Below are 6 point defects in crystals that contain bismuth. Their substitution energy, change in volume per atom and maximum atomic spin moment were calculated using PBE as implemented in VASP 6.6.1.

<table>
<tr><th>crystal</th><th>crystal structure</th><th>defect</th><th>substitution energy (eV)</th><th>change in volume (%)</th><th>max. spin moment of an atom (μB)</th></tr>
<tr><td>Li2NbBiO6</td><td>R-3</td><td>Sn-doped, cell of 40 atoms</td><td>−0.77</td><td>−0.698</td><td>0.081</td></tr>
<tr><td>K2BiSbO6</td><td>R3</td><td>Sn-doped, cell of 40 atoms</td><td>1.80</td><td>0.634</td><td>0.098</td></tr>
<tr><td>ScBiO3</td><td>R3c</td><td>Sn-doped, cell of 30 atoms</td><td>6.39</td><td>1.906</td><td>0.273</td></tr>
<tr><td>LiBiF6</td><td>R-3</td><td>Mo-doped, cell of 32 atoms</td><td>−4.24</td><td>0.056</td><td>0.274</td></tr>
<tr><td>AlBi3O6</td><td>R3</td><td>Ge-doped, cell of 30 atoms</td><td>1.02</td><td>−0.281</td><td>0.277</td></tr>
<tr><td>Mn2BiSbO6</td><td>R3</td><td>Cd-doped, cell of 30 atoms</td><td>1.46</td><td>3.101</td><td>3.870</td></tr>
</table>

In most cases a crystal with a higher substitution energy also has a larger change in volume per atom. The tendency does not hold for Sn-doped Li2NbBiO6 against Mo-doped LiBiF6: the substitution energy is higher for Sn-doped Li2NbBiO6 (−0.77 eV against −4.24 eV), whereas its change in volume per atom is smaller (−0.698 % against 0.056 %). The largest change in volume per atom belongs to Cd-doped Mn2BiSbO6 (3.101 %), the smallest change in volume per atom to Sn-doped Li2NbBiO6 (−0.698 %).

Only neutral defects are considered, and atoms are exchanged with the pure elements.